For 7 crystals that contain molybdenum, the densities of states near the Fermi level were calculated with HSEsol using the unnamed plane-wave code. The results are collected in the following table. The crystal structures used in these calculations had previously been relaxed with r2SCAN. The mean atomic mass listed in the table is not a result of the calculations but follows directly from the chemical formula.

```
crystal    structure  mean atomic mass (u)  DOS within 0.2 eV of the Fermi level (states/eV per atom)
CoMo2         I4/mcm                  83.6                                                       0.76
Pd3Rh5Mo        Imm2                 103.3                                                       0.67
Pd2Mo         I4/mmm                 102.9                                                       0.52
TaAlMoC        P-6m2                  79.0                                                       0.31
Ru3MoSi2      P4/mmm                  75.9                                                       0.27
MoSi2C3         P3m1                  31.4                                                       0.17
WMoSi2Ge2       Amm2                  80.2                                                       0.06
```

A higher mean atomic mass mostly goes together with a higher density of states near the Fermi level in this table. The tendency does not hold for WMoSi2Ge2 and Ru3MoSi2: with 80.2 u the mean atomic mass of WMoSi2Ge2 is higher than the 75.9 u of Ru3MoSi2, while the density of states near the Fermi level of WMoSi2Ge2, 0.06 states/eV per atom, is lower than that of Ru3MoSi2, 0.27 states/eV per atom. The highest density of states near the Fermi level in the table belongs to CoMo2 (0.76 states/eV per atom), the lowest to WMoSi2Ge2 (0.06 states/eV per atom).